Crystals of space group P6_3mc that contain tin: band gaps

We calculate the band gaps of 10 crystals of space group P6_3mc that contain tin. We use PBEsol and run the calculations in FLEUR MaX-R8.1. The table below shows the results. The crystal structures come from an earlier relaxation with r2SCAN. The column of mean atomic mass needs no calculation. The formula determines it.

\begin{tabular}{lrr}
\hline
crystal & mean atomic mass (u) & band gap (eV) \\
\hline
Si2SnC3 & 35.15 & 1.01 \\
LiSnN & 46.55 & 0.94 \\
NaSnN & 51.90 & 1.02 \\
KSnP & 62.93 & 0.78 \\
SiSn & 73.40 & 0.27 \\
KSnAs & 77.58 & 0.34 \\
AgSnN & 80.20 & 0.00 \\
KSnSb & 93.19 & 0.26 \\
YAgSn & 105.16 & 0.00 \\
LaAuSn & 151.53 & 0.00 \\
\hline
\end{tabular}

Go down the group in the series KSnP 0.78 eV, KSnAs 0.34 eV, KSnSb 0.26 eV. The band gap goes down step by step. Crystals with a larger band gap mostly have a lower mean atomic mass. An exception is NaSnN against Si2SnC3: NaSnN has the larger band gap of the two (1.02 eV against 1.01 eV), yet its mean atomic mass of 51.90 u is higher than that of Si2SnC3 (35.15 u).